Using FLEUR MaX-R8.1 with PBEsol, the density of states near the Fermi level, Fermi velocity and maximum atomic spin moment were calculated for 6 crystals with the half-Heusler structure that contain silicon, and the results are collected in the table below. A separate method, PBE, was used to relax the crystal structures before these calculations were made. The mean atomic mass in the table is not a result of the calculations. It follows directly from the formula of each crystal.

\begin{tabular}{lrrrr}
\hline
crystal & DOS within 0.2 eV of the Fermi level (states/eV per atom) & mean Fermi velocity (×10⁵ m/s) & mean atomic mass (u) & max. spin moment of an atom (μB) \\
\hline
MnAuSi & 0.212 & 9.4 & 93 & 3.80 \\
MnAgSi & 0.244 & 8.7 & 64 & 3.84 \\
MnPtSi & 0.424 & 5.0 & 93 & 3.20 \\
MnHgSi & 0.501 & 5.2 & 95 & 3.99 \\
NiMoSi & 1.119 & 2.0 & 61 & 0.76 \\
CoMoSi & 1.538 & 1.8 & 61 & 0.00 \\
\hline
\end{tabular}

- When the crystals are compared, those with a higher density of states near the Fermi level usually show a lower Fermi velocity, though there may be exceptions.
- An exception is MnHgSi: its density of states near the Fermi level is higher than that of MnPtSi (0.501 states/eV per atom against 0.424 states/eV per atom), yet its Fermi velocity is higher (5.2 ×10⁵ m/s against 5.0 ×10⁵ m/s).
- The highest Fermi velocity is found for MnAuSi and the lowest for CoMoSi, with values of 9.4 ×10⁵ m/s and 1.8 ×10⁵ m/s.